## Gap between filled and empty levels and maximum atomic spin moment of point defects in crystals that contain aluminium

Each row gives gap between filled and empty levels and maximum atomic spin moment for one of 11 point defects in crystals that contain aluminium. The numbers were calculated with HSE06+D3(BJ), using VASP 6.6.1. All calculations start from structures relaxed with PBEsol.

| crystal | crystal structure | defect | gap between filled and empty levels (eV) | max. spin moment of an atom (μB) |
|---|---|---|---|---|
| AlSb | zinc blende | Sb vacancy, cell of 31 atoms | 0.000 | 0.05 |
| AlAgO2 | P6_3/mmc | Cd-doped, cell of 32 atoms | 0.000 | 0.13 |
| AlBN2 | Pmc2_1 | 25% Hg | 0.000 | 0.27 |
| ZnAl4CdO8 | Cm | Al vacancy (site 2 of 4), cell of 27 atoms | 0.000 | 0.48 |
| Al2PN | Cm | 5.56% Zn | 0.000 | 0.15 |
| AlGaInP3 | P3m1 | Si-doped, cell of 36 atoms | 0.000 | 0.07 |
| AlN | wurtzite | Ge-doped, −0.5% biaxial strain in the (0001) plane, cell of 36 atoms | 0.274 | 0.21 |
| Al2AsP | R3m | Al vacancy (next to 1 As and 3 P), cell of 27 atoms | 0.301 | 0.27 |
| AlCuTe2 | P3m1 | 5.56% Cl | 0.456 | 0.06 |
| GaAlAs2 | R3m | As interstitial, cell of 29 atoms | 0.655 | 0.17 |
| Al3GaO6 | R3 | Pb-doped, cell of 40 atoms | 1.219 | 0.31 |

The table shows no clear link between gap between filled and empty levels and maximum atomic spin moment. Averaged over the 3 crystals that contain oxygen, the maximum atomic spin moment is 0.31 μB. For the rest it is 0.16 μB. Of all entries, the Al vacancy in ZnAl4CdO8 has the largest maximum atomic spin moment, 0.48 μB. The Sb vacancy in AlSb has the smallest one, 0.05 μB.